For 11 crystals of space group R3c, we calculated the Debye temperature and Young's modulus with MACE-MPA-0, using MACE. The results are collected in the table below.

| crystal | elastic Debye temperature (K) | Young's modulus (GPa) |
|---|---|---|
| VInO3 | 470 | 166.0 |
| ScAlO3 | 781 | 259.0 |
| ZrCdO3 | 434 | 158.1 |
| MgTiO3 | 678 | 195.3 |
| YInO3 | 430 | 152.2 |
| AlInC3N6 | 530 | 113.2 |
| YGaO3 | 473 | 157.7 |
| AlGaO3 | 748 | 296.7 |
| AlInO3 | 590 | 231.6 |
| CrFeO3 | 558 | 173.4 |
| VGaO3 | 544 | 182.1 |

The Young's modulus ranges from 113.2 GPa for AlInC3N6 to 296.7 GPa for AlGaO3. A higher Debye temperature is mostly accompanied by a higher Young's modulus in this set, though not in every case. AlInC3N6 runs against this trend. Its Debye temperature is higher than that of ZrCdO3 (530 K against 434 K), yet its Young's modulus is lower (113.2 GPa against 158.1 GPa). Averaged over the 4 crystals that contain aluminium, the Young's modulus is 225.1 GPa. For the remaining crystals, the average is 169.3 GPa.